Consider the following 6 crystals that contain silicon. Their density, maximum atomic spin moment and volume per atom were calculated using VASP at the r2SCAN+rVV10 level, and the results are given in the table. Unlike the other columns, the mean atomic mass needs no calculation beyond the formula itself.

\begin{tabular}{lrrrr}
\hline
crystal & density (g/cm³) & max. spin moment of an atom (μB) & mean atomic mass (u) & volume per atom (Å³) \\
\hline
CrSiTe3 (R-3) & 5.5 & 3.326 & 92.58 & 28.020 \\
CrSiSe3 (R-3) & 4.8 & 3.169 & 63.40 & 22.059 \\
Mn3Si (Cu3Au type) & 6.7 & 2.473 & 48.22 & 11.899 \\
CrSi2 (fluorite) & 3.9 & 3.046 & 36.06 & 15.244 \\
CrSiS3 (R-3) & 3.1 & 3.054 & 35.25 & 18.880 \\
VSi3 (Pm-3n) & 4.3 & 1.275 & 33.80 & 13.143 \\
\hline
\end{tabular}

Looking down the maximum atomic spin moment column, the values run from 1.275 μB for VSi3 up to 3.326 μB for CrSiTe3. As a general tendency, where the volume per atom is larger, the maximum atomic spin moment is larger too. Compare VSi3 with Mn3Si: VSi3 has the larger volume per atom, 13.143 Å³ as against 11.899 Å³, and yet its maximum atomic spin moment (1.275 μB) is smaller than that of Mn3Si (2.473 μB). Going down the group, the maximum atomic spin moment increases without a break: CrSiS3 3.054 μB, CrSiSe3 3.169 μB, CrSiTe3 3.326 μB.